Below are 7 crystals of space group Pm. The volume per atom and density shown for them are Stillinger-Weber results from LAMMPS. The mean atomic mass is the exception among the columns. It follows from the formula alone.

<table>
<tr><th>crystal</th><th>volume per atom (Å³)</th><th>mean atomic mass (u)</th><th>density (g/cm³)</th></tr>
<tr><td>Zn2SeS</td><td>21.42</td><td>60.4</td><td>4.69</td></tr>
<tr><td>Zn4TeSeS2</td><td>22.90</td><td>66.5</td><td>4.82</td></tr>
<tr><td>Cd5HgS6</td><td>24.88</td><td>79.6</td><td>5.31</td></tr>
<tr><td>ZnCd7TeSe3S4</td><td>26.32</td><td>84.1</td><td>5.30</td></tr>
<tr><td>Cd4TeSeS2</td><td>27.65</td><td>90.0</td><td>5.41</td></tr>
<tr><td>Zn3CdTe3S</td><td>27.36</td><td>90.4</td><td>5.49</td></tr>
<tr><td>Hg4TeSeS2</td><td>27.76</td><td>134.1</td><td>8.02</td></tr>
</table>

Now compare the volume per atom with the mean atomic mass. Crystals whose volume per atom is larger mostly have a higher mean atomic mass too. This is a tendency, not a strict rule. Cd4TeSeS2 and Zn3CdTe3S break the pattern. The volume per atom of Cd4TeSeS2 is larger: 27.65 Å³ against 27.36 Å³. But its mean atomic mass is lower: 90.0 u against 90.4 u. Look at the 4 crystals that contain cadmium. On average their volume per atom is 26.55 Å³. For the rest it is 24.03 Å³. Look at Zn4TeSeS2 22.90 Å³, Cd4TeSeS2 27.65 Å³, Hg4TeSeS2 27.76 Å³. Only one element changes, going down a group. The volume per atom grows at every step. Hg4TeSeS2 has the largest volume per atom here, 27.76 Å³. Zn2SeS has the smallest, 21.42 Å³. Calculations like these do not tell us whether all of these crystals can be made. Some of them exist only on paper.